Below are the elastic constant C33, maximum zone-centre phonon frequency without LO shift and elastic constant C44 of 15 crystals that contain phosphorus. All values come from PET-OMAD-S calculations run in UPET.

```
crystal	structure	C33 (GPa)	max. phonon at Γ, no LO shift (cm⁻¹)	C44 (GPa)
B3P2N	P3m1	576	978.1	147.3
LiPF6	R-3	54	802.9	18.8
Al2InP2N	P3m1	180	675.2	34.4
Ga6PN5	P31m	326	644.5	73.5
In5AsP2N2	I-4m2	107	437.4	39.0
AlIn3P4	P-4m2	96	405.7	44.0
AlInP2	P3m1	146	404.9	29.2
Ta2NbP3	P-6m2	388	396.8	183.4
TaNb2P3	P-6m2	372	392.9	176.5
GaSbP6	R3m	50	389.5	33.4
Mg6AsP3	R-3m	100	375.1	41.5
In2AuP3	P3m1	108	313.6	9.1
Zr4AuP	P4/mcc	132	309.1	57.4
In3Sb2P	P3m1	87	291.3	18.3
Ca2PBr	R-3m	57	262.6	19.5
```

Of all entries, Ta2NbP3 has the highest elastic constant C44 (183.4 GPa) and In2AuP3 the lowest (9.1 GPa). Across the table, the elastic constant C44 tends to be higher in crystals whose elastic constant C33 is higher.

The tendency does not hold for AlInP2 and AlIn3P4. Although the elastic constant C33 of AlInP2, 146 GPa, is higher than that of AlIn3P4, 96 GPa, its elastic constant C44 of 29.2 GPa is lower than the 44.0 GPa of AlIn3P4. Splitting the table gives a mean elastic constant C44 of 29.0 GPa for the 6 crystals that contain indium and 83.5 GPa for all others.